## Calculated density, minimum direct gap and formation energy of crystals of space group Cc

For 8 crystals of space group Cc, the density, minimum direct gap and formation energy were calculated with LDA, using VASP 6.6.1. The results are given in the following table.

| crystal | density (g/cm³) | minimum direct gap (eV) | formation energy (eV/atom) |
|---|---|---|---|
| SiO2 | 2.2 | 5.527 | −3.1369 |
| TiSiN2O | 2.9 | 2.507 | −1.9934 |
| SiGeN2O | 3.8 | 3.961 | −1.4229 |
| MgCd2Se3 | 5.0 | 1.111 | −0.7698 |
| BeCd2Se3 | 5.7 | 1.252 | −0.6063 |
| Cu2GeS3 | 4.7 | 0.209 | −0.4469 |
| Al2Te3 | 4.8 | 1.297 | −0.3794 |
| ZnCdSb3I | 6.3 | 0.971 | −0.1944 |

In most cases, a higher density was accompanied by a higher formation energy. An exception to this tendency was MgCd2Se3: its density was higher than that of Cu2GeS3 (5.0 g/cm³ against 4.7 g/cm³), yet its formation energy was lower (−0.7698 eV/atom against −0.4469 eV/atom). Averaged over the 3 crystals that contain oxygen, the formation energy was −2.1844 eV/atom, compared with −0.4794 eV/atom for the remaining crystals. The highest formation energy in the table was found for ZnCdSb3I (−0.1944 eV/atom), the lowest for SiO2 (−3.1369 eV/atom).